This table brings together the change in volume per atom and distance to the site's neighbours of 9 point defects in crystals that contain cadmium. The numbers come from calculations with LDA in CP2K 2026.2.

| crystal | crystal structure | defect | change in volume (%) | mean distance to neighbours (Å) |
|---|---|---|---|---|
| CdGeO3 | R-3 | 25% Sb | 7.178 | 2.5828 |
| Cd2HgTe3 | P3m1 | P-doped, cell of 24 atoms | -3.002 | 2.4775 |
| CdSiP2 | I-42d | 25% Ga | -2.137 | 2.3956 |
| Cd2TeSe | R3m | Br-doped, cell of 28 atoms | 2.181 | 2.8902 |
| CdSn2As2 | R-3m | 14.3% Mg | -0.075 | 2.8378 |
| CdAg2SnSeS3 | Cm | Zn-doped, cell of 32 atoms | -0.272 | 2.3589 |
| CdZnS2 | P3m1 | Br-doped, cell of 36 atoms | 2.860 | 2.7196 |
| CdP2 | Pna2_1 | Sn-doped, cell of 24 atoms | 2.991 | 2.4592 |
| MgZn2CdO4 | Pm | 25% In | 5.017 | 2.0841 |

Across this set, knowing the distance to the site's neighbours of a crystal says little about its change in volume per atom.